### Crystals that contain titanium: transverse speed of sound, mean nearest-neighbour distance, density and bulk modulus

Here you find 10 crystals that contain titanium with their transverse speed of sound, mean nearest-neighbour distance, density and bulk modulus, all calculated with PET-OMat-S using UPET.

<table>
<tr><th>crystal</th><th>structure</th><th>transverse speed of sound (km/s)</th><th>mean nearest-neighbour distance (Å)</th><th>density (g/cm³)</th><th>bulk modulus (GPa)</th></tr>
<tr><td>Ti4AlPbC2</td><td>P-6m2</td><td>3.82</td><td>2.342</td><td>6.3</td><td>127.0</td></tr>
<tr><td>TiCoNiSi6</td><td>I4mm</td><td>4.02</td><td>2.356</td><td>4.3</td><td>138.2</td></tr>
<tr><td>TiIrGe2</td><td>Pmn2_1</td><td>2.03</td><td>2.551</td><td>9.7</td><td>140.2</td></tr>
<tr><td>TiVSi2</td><td>Pmmm</td><td>3.62</td><td>2.552</td><td>4.7</td><td>146.6</td></tr>
<tr><td>Ti2SnPbO6</td><td>Fm-3m</td><td>3.53</td><td>2.144</td><td>6.9</td><td>168.9</td></tr>
<tr><td>Ti2NiRu</td><td>P4/mmm</td><td>2.82</td><td>2.630</td><td>7.5</td><td>174.9</td></tr>
<tr><td>TiFe6Si6</td><td>P6/mmm</td><td>3.92</td><td>2.399</td><td>5.8</td><td>178.1</td></tr>
<tr><td>Ti2PtMo</td><td>Heusler</td><td>2.81</td><td>2.723</td><td>10.3</td><td>187.4</td></tr>
<tr><td>TiTa3Si2</td><td>Fmm2</td><td>3.06</td><td>2.599</td><td>11.2</td><td>194.1</td></tr>
<tr><td>Ti2W5</td><td>C2/m</td><td>2.27</td><td>2.723</td><td>14.9</td><td>222.1</td></tr>
</table>

- On the whole, transverse speed of sound falls as density rises in this table, though not in every case.
- Not every pair fits. The transverse speed of sound of TiTa3Si2 is higher than that of TiIrGe2 (3.06 km/s against 2.03 km/s), although the density of TiTa3Si2 is higher (11.2 g/cm³ against 9.7 g/cm³).
- I split the table into the 4 crystals that contain silicon and the remaining ones. Their mean transverse speeds of sound are 3.65 km/s and 2.88 km/s.